**Table of maximum atomic spin moment and density of states near the Fermi level for crystals that contain chromium**

For 11 crystals that contain chromium, the maximum atomic spin moment and density of states near the Fermi level were calculated with PBEsol, using Quantum ESPRESSO, and are summarised in the table.

```
crystal     structure  max. spin moment of an atom (μB)  DOS within 0.2 eV of the Fermi level (states/eV per atom)
MnCrB7C            Pm                              0.46                                                      0.288
CrSn2          P6_422                              2.74                                                      0.701
CrAlFe2       Heusler                              0.95                                                      1.005
ScCr2CuSe6         R3                              2.45                                                      0.440
HfTiCrN3         Imm2                              1.94                                                      0.349
ZrHf2Cr2N5        R3m                              2.11                                                      0.284
CrFe2            Fmmm                              2.06                                                      1.005
CrGe            P2_13                              0.75                                                      0.958
HfTi2CrN4        Cmmm                              1.29                                                      0.396
Cr2AlCuSe6         R3                              2.52                                                      0.554
VCr2As2I2        C2/m                              2.94                                                      0.403
```

Nearly equal values of the density of states near the Fermi level are found for MnCrB7C and ZrHf2Cr2N5 (0.288 states/eV per atom, 0.284 states/eV per atom), but the maximum atomic spin moment is clearly different (0.46 μB against 2.11 μB). No clear relation between the density of states near the Fermi level and the maximum atomic spin moment is found in this table.